Results for sheets that contain oxygen: band gap and ionisation energy

Using GPAW at the LDA level, we calculated the band gap and ionisation energy of 6 sheets that contain oxygen. The table summarizes the results. The crystal structures were relaxed beforehand with r2SCAN+D3(BJ).

```
crystal           form  band gap (eV)  ionisation energy (eV)
MgH2O2        3 layers           3.42                   4.566
Hg4TeSO8  single layer           2.20                   7.100
PbO           3 layers           2.19                   5.049
PtO2          4 layers           1.28                   7.391
AgNO2         3 layers           0.74                   6.648
SnO           3 layers           0.53                   4.557
```

The largest band gap belongs to MgH2O2 (3.42 eV), the smallest to SnO (0.53 eV). Across these crystals, the band gap does not follow the ionisation energy in any evident way. A nearly equal ionisation energy does not imply a similar band gap: MgH2O2 and SnO show 4.566 eV and 4.557 eV, but 3.42 eV and 0.53 eV.